The table below gives the maximum zone-centre phonon frequency without LO shift and lattice parameter a of 10 crystals of the Cu3Au type, calculated with SevenNet-l3i5 in SevenNet.

| crystal | max. phonon at Γ, no LO shift (cm⁻¹) | a (Å) |
|---|---|---|
| ZnAg3 | 151 | 4.10 |
| Ti3Sn | 187 | 4.17 |
| Pd3Ru | 196 | 3.91 |
| Fe3Ge | 197 | 3.66 |
| Cu3Pt | 225 | 3.72 |
| ZnCu3 | 240 | 3.67 |
| Nb3Si | 234 | 4.08 |
| ZnAu3 | 128 | 4.10 |
| ZnNi3 | 261 | 3.57 |
| Fe3Sb | 227 | 3.79 |

On the whole, the lattice parameter a and the maximum zone-centre phonon frequency without LO shift move in opposite directions: a larger lattice parameter a mostly goes with a lower maximum zone-centre phonon frequency without LO shift. The trend does not hold for Nb3Si and Fe3Ge. Although Nb3Si has a larger lattice parameter a (4.08 Å versus 3.66 Å), its maximum zone-centre phonon frequency without LO shift is higher, at 234 cm⁻¹ compared with 197 cm⁻¹. The maximum zone-centre phonon frequency without LO shift drops steadily as one element is replaced by the next heavier member of its group (ZnCu3 240 cm⁻¹, ZnAg3 151 cm⁻¹, ZnAu3 128 cm⁻¹). The maximum zone-centre phonon frequency without LO shift is highest for ZnNi3 and lowest for ZnAu3, with values of 261 cm⁻¹ and 128 cm⁻¹. A similar lattice parameter a does not mean a similar maximum zone-centre phonon frequency without LO shift. For ZnAg3 and Nb3Si, the lattice parameter a is 4.10 Å and 4.08 Å, while the maximum zone-centre phonon frequency without LO shift is 151 cm⁻¹ and 234 cm⁻¹.